Shear modulus, Poisson's ratio and band gap across crystals that contain magnesium

Using VASP 6.6.1 at the PBE level, we have calculated the shear modulus, Poisson's ratio and band gap of 14 crystals that contain magnesium, and the table below sets them side by side. We should add that the mean atomic mass does not come from the calculations, since it is fixed by the chemical formula alone.

<table>
<tr><th>crystal</th><th>shear modulus (GPa)</th><th>Poisson's ratio</th><th>band gap (eV)</th><th>mean atomic mass (u)</th></tr>
<tr><td>LiMg2Ag3 (P-3m1)</td><td>19</td><td>0.3521</td><td>0.0</td><td>63.19</td></tr>
<tr><td>Mg7Ti (Fm-3m)</td><td>23</td><td>0.2715</td><td>0.0</td><td>27.25</td></tr>
<tr><td>MgCuP (Pnma)</td><td>48</td><td>0.2822</td><td>0.0</td><td>39.61</td></tr>
<tr><td>Mg3ScAg4 (Im-3m)</td><td>23</td><td>0.3413</td><td>0.0</td><td>68.67</td></tr>
<tr><td>Li4Mg3Bi (Im-3m)</td><td>19</td><td>0.2245</td><td>0.0</td><td>38.71</td></tr>
<tr><td>Mg3SnPb2Se6 (C2/m)</td><td>28</td><td>0.2759</td><td>0.7</td><td>89.99</td></tr>
<tr><td>Mg2Zn2TeS3 (Amm2)</td><td>22</td><td>0.3178</td><td>1.0</td><td>50.39</td></tr>
<tr><td>MgZn3Se4 (P-43m)</td><td>23</td><td>0.3120</td><td>1.4</td><td>67.04</td></tr>
<tr><td>MgSiN2 (P3m1)</td><td>82</td><td>0.2683</td><td>1.5</td><td>20.10</td></tr>
<tr><td>MgCdSn2O6 (R3)</td><td>56</td><td>0.3128</td><td>1.6</td><td>47.01</td></tr>
<tr><td>Mg2SnO4 (Imma)</td><td>68</td><td>0.2787</td><td>2.5</td><td>33.05</td></tr>
<tr><td>MgGeO3 (R32)</td><td>97</td><td>0.2625</td><td>2.7</td><td>28.99</td></tr>
<tr><td>MgZnAl4O8 (F-43m)</td><td>100</td><td>0.2722</td><td>4.3</td><td>23.26</td></tr>
<tr><td>Sr2CaMgC4O12 (Pm)</td><td>27</td><td>0.3275</td><td>4.5</td><td>23.98</td></tr>
</table>

In most cases, a crystal with a higher shear modulus also has a larger band gap, though this should be read as a tendency rather than a strict rule. Looking closely, MgSiN2 and Sr2CaMgC4O12 do not fit the pattern. The shear modulus is 82 GPa for MgSiN2 and 27 GPa for Sr2CaMgC4O12, while the band gap is 1.5 eV for MgSiN2 and 4.5 eV for Sr2CaMgC4O12, so the band gap of MgSiN2 is smaller.

Band gaps calculated with PBE are usually smaller than the measured ones. These calculations do not show whether each crystal here can be made, and a few of them exist only on paper.